Calculations with HSE06@PBE in GPAW supplied the ionisation energy, electron affinity and minimum direct gap shown for the 10 films with (11-20) faces that contain selenium in this table. The crystal structures used here had been relaxed beforehand with PBE.

```
crystal            crystal structure   film  ionisation energy (eV)  electron affinity (eV)  minimum direct gap (eV)
RbLuSe2(11-20)                  R-3m  4.2 Å                     5.7                     2.2                    3.418
Mg2SeS(11-20)                   P3m1  6.2 Å                     6.8                     2.9                    3.891
SnPb2SeS2(11-20)                P3m1  4.3 Å                     5.1                     3.1                    2.161
MgZnSe2(11-20)                   R3m  8.3 Å                     6.6                     3.5                    3.131
ZnCd2SeS2(11-20)                P3m1  4.1 Å                     6.6                     3.6                    3.081
MgCdSeS(11-20)                   R3m  8.4 Å                     6.8                     3.8                    3.030
GeSn2Te2Se(11-20)               P3m1  8.7 Å                     4.9                     3.9                    1.142
Cd3SeS2(11-20)                  P3m1  6.4 Å                     6.4                     4.0                    2.458
Ge2SnTeSe2(11-20)               P3m1  6.2 Å                     5.1                     4.1                    1.309
Cd2HgSeS2(11-20)                P3m1  6.4 Å                     6.3                     4.2                    2.111
```

The largest minimum direct gap in the set belongs to Mg2SeS(11-20) (3.891 eV), and the smallest belongs to GeSn2Te2Se(11-20) (1.142 eV). Sorting the table by minimum direct gap shows the electron affinity changing in the opposite direction in most cases, if not in all. Among the crystals that break the pattern are ZnCd2SeS2(11-20) and SnPb2SeS2(11-20), where a larger minimum direct gap for ZnCd2SeS2(11-20) (3.081 eV against 2.161 eV) goes with a larger electron affinity (3.6 eV against 3.1 eV).